## Formation energy and volume per atom of crystals that contain holmium

For 11 crystals that contain holmium, the table gives the formation energy and volume per atom. The calculations used PBE as implemented in VASP. Mean atomic masses are taken from the formulas, not from the calculations.

| crystal | structure | mean atomic mass (u) | formation energy (eV/atom) | volume per atom (Å³) |
|---|---|---|---|---|
| Ho3Mn2Te3Se4 | P6_3 | 108.6 | -1.35 | 26.02 |
| Tb2HoFeSn2 | Pnma | 129.3 | -0.49 | 25.68 |
| Ho3Mn2Ag3S8 | P-4 | 74.0 | -1.28 | 25.05 |
| HoNiPb | Pnma | 143.6 | -0.41 | 21.13 |
| HoIn6Fe4 | I-42m | 97.9 | -0.02 | 20.59 |
| HoAl8Fe4 | I4/mmm | 46.5 | -0.43 | 14.56 |
| Pr2Ho2Ni13B4 | Cmmm | 67.5 | -0.34 | 13.72 |
| HoIn2Co9 | P4/mbm | 77.1 | -0.06 | 13.66 |
| HoCr2Fe10 | Immm | 63.6 | 0.00 | 12.57 |
| HoEr2Mn11C4 | Cmmm | 64.0 | -0.07 | 12.19 |
| Ho3Cr3B7P | Pmm2 | 54.1 | -0.35 | 11.81 |

The formation energy is highest for HoCr2Fe10 and lowest for Ho3Mn2Te3Se4. In general, a higher formation energy goes with a smaller volume per atom, with some exceptions. An exception is HoIn6Fe4. Its formation energy is higher than that of Ho3Cr3B7P (-0.02 eV/atom against -0.35 eV/atom), but its volume per atom is larger: 20.59 Å³ against 11.81 Å³. Crystals that contain manganese (3 of them) have a mean formation energy of -0.90 eV/atom, compared with -0.26 eV/atom for the others.